Below are mean nearest-neighbour distance, density and formation energy for 17 crystals of three elements, as obtained from calculations with PBEsol in GPAW. The mean atomic mass is not a calculated result. It follows from the chemical formula.

| crystal | structure | mean nearest-neighbour distance (Å) | mean atomic mass (u) | density (g/cm³) | formation energy (eV/atom) |
|---|---|---|---|---|---|
| K5NaSe3 | P-62m | 3.05 | 51 | 2.376 | -0.9144 |
| RbC2N3 | Pbcm | 1.49 | 25 | 2.382 | -0.0853 |
| RbKBa6 | P-6m2 | 4.37 | 119 | 3.128 | 0.1208 |
| Ti2CN | R3m | 1.99 | 30 | 4.115 | -0.8783 |
| Ge2Se3S | C2 | 2.31 | 69 | 4.427 | -0.2559 |
| MgCd2Se3 | P3m1 | 2.60 | 81 | 4.914 | -0.7793 |
| Si2Ge9Sn | Cm | 2.44 | 69 | 4.931 | 0.0482 |
| Cu3AsP | Pmm2 | 2.31 | 59 | 6.198 | 0.0798 |
| Nb2VB6 | R-3m | 1.96 | 34 | 6.406 | -0.7664 |
| YAgTe2 | P-42_1m | 2.88 | 113 | 6.701 | -0.9128 |
| SrHfO3 | I4/mcm | 2.18 | 63 | 7.678 | -3.4091 |
| BaHg2P2 | I4/mmm | 2.71 | 120 | 8.232 | -0.4136 |
| CdHg2Te3 | C2 | 2.74 | 149 | 8.298 | -0.1815 |
| Mn2FeCo5 | I4/mmm | 2.44 | 58 | 8.578 | 0.0457 |
| Ni3PdGe4 | Pm | 2.36 | 72 | 8.603 | -0.3975 |
| ZrPtSi2 | Pmc2_1 | 2.55 | 86 | 8.773 | -0.6540 |
| Ni3Sn2Sb2 | Cm | 2.56 | 94 | 8.806 | -0.2625 |

The data show a tendency for mean nearest-neighbour distance to increase with mean atomic mass: entries with a higher mean atomic mass mostly have a larger mean nearest-neighbour distance. The tendency does not hold for Ni3PdGe4 compared with K5NaSe3. With mean atomic mass values of 72 u and 51 u, their mean nearest-neighbour distances are 2.36 Å and 3.05 Å, so the mean nearest-neighbour distance of Ni3PdGe4 is smaller. Of all entries, RbKBa6 shows the largest mean nearest-neighbour distance (4.37 Å) and RbC2N3 the smallest (1.49 Å).